# Films that contain titanium: density of states near the Fermi level and work function

The table holds calculated density of states near the Fermi level and work function. It covers 6 films that contain titanium. The method is HSE06, and the program is the unnamed code. The structures used here come from an earlier relaxation with r2SCAN.

```json
[
  {"crystal": "TiAl4Co(010)", "crystal structure": "Amm2", "film": "5.9 Å", "DOS within 0.2 eV of the Fermi level (states/eV per atom)": 0.465, "work function (eV)": 4.3},
  {"crystal": "TiSi(110)", "crystal structure": "Pnma", "film": "7.9 Å", "DOS within 0.2 eV of the Fermi level (states/eV per atom)": 0.368, "work function (eV)": 4.0},
  {"crystal": "Hf2TiN3(100)", "crystal structure": "P2_1/m", "film": "10.8 Å", "DOS within 0.2 eV of the Fermi level (states/eV per atom)": 0.284, "work function (eV)": 4.0},
  {"crystal": "Hf2Ti2C3N(11-20)", "crystal structure": "R-3m", "film": "4.7 Å", "DOS within 0.2 eV of the Fermi level (states/eV per atom)": 0.246, "work function (eV)": 3.7},
  {"crystal": "ZrTiC2(11-20)", "crystal structure": "R-3m", "film": "9.5 Å", "DOS within 0.2 eV of the Fermi level (states/eV per atom)": 0.153, "work function (eV)": 3.5},
  {"crystal": "HfTiNbN3(11-20)", "crystal structure": "P3m1", "film": "6.2 Å", "DOS within 0.2 eV of the Fermi level (states/eV per atom)": 0.261, "work function (eV)": 3.1}
]
```

Where the density of states near the Fermi level is higher, the work function is usually larger too. Compare HfTiNbN3(11-20) with Hf2Ti2C3N(11-20). The density of states near the Fermi level of HfTiNbN3(11-20), 0.261 states/eV per atom, is higher than the 0.246 states/eV per atom of Hf2Ti2C3N(11-20). The work function of HfTiNbN3(11-20), 3.1 eV, is smaller than the 3.7 eV of Hf2Ti2C3N(11-20). This goes against the tendency. The density of states near the Fermi level ranges from 0.153 states/eV per atom for ZrTiC2(11-20) to 0.465 states/eV per atom for TiAl4Co(010).